Density of states near the Fermi level, mean nearest-neighbour distance, degree of spin polarisation near the Fermi level and net spin moment per atom of crystals that contain platinum

We list 8 crystals that contain platinum in the table below. Each row shows the density of states near the Fermi level, mean nearest-neighbour distance, degree of spin polarisation near the Fermi level and net spin moment per atom of one crystal. These values were computed with PBEsol in the unnamed code.

```
crystal      structure  DOS within 0.2 eV of the Fermi level (states/eV per atom)  mean nearest-neighbour distance (Å)  degree of spin polarisation (%)  net moment per atom (μB)
FePt            P4/mmm                                                       0.64                               2.6572                               35                      1.61
Fe4Co3Pt          Cmmm                                                       0.88                               2.4413                               58                      2.02
FeCo2Pt4          R-3m                                                       0.97                               2.6078                               54                      1.13
Co2Ni2Pt           R3m                                                       1.22                               2.4578                               72                      0.97
MnCo3Pd2Pt2       Pmmm                                                       1.49                               2.5622                               30                      1.10
Ni6PdPt         P4/mmm                                                       1.58                               2.5407                               69                      0.61
PrGa3Pt          I-4m2                                                       1.86                               2.6293                               74                      0.43
SmGa3Pt          I-4m2                                                       2.13                               2.6426                               79                      1.15
```

Sorting these crystals by density of states near the Fermi level gives no clear pattern in the mean nearest-neighbour distance. The largest mean nearest-neighbour distance belongs to FePt. The smallest mean nearest-neighbour distance belongs to Fe4Co3Pt.